**Computed values of degree of spin polarisation near the Fermi level and maximum atomic spin moment for crystals of space group Fm-3m**

This table presents the degree of spin polarisation near the Fermi level and maximum atomic spin moment of 8 crystals of space group Fm-3m. The values were computed with LDA using VASP. The atomic positions and cell shapes had been optimized beforehand with PBEsol.

```
crystal     degree of spin polarisation (%)  max. spin moment of an atom (μB)
BaSrRu2O6                                 8                             0.665
Sr2NiMoSe6                               11                             0.568
Cd2MoSiO6                                20                             0.805
Fe3Si                                    29                             2.360
GaFe3                                    29                             2.313
Mn3Si                                    52                             1.803
Ba2FePbO6                                64                             2.547
Co7Pt                                    64                             1.737
```

A larger maximum atomic spin moment is usually accompanied by a higher degree of spin polarisation near the Fermi level in this table. An exception is Fe3Si compared with Co7Pt. Its maximum atomic spin moment is larger: 2.360 μB versus 1.737 μB. Its degree of spin polarisation near the Fermi level is lower: 29 % versus 64 %.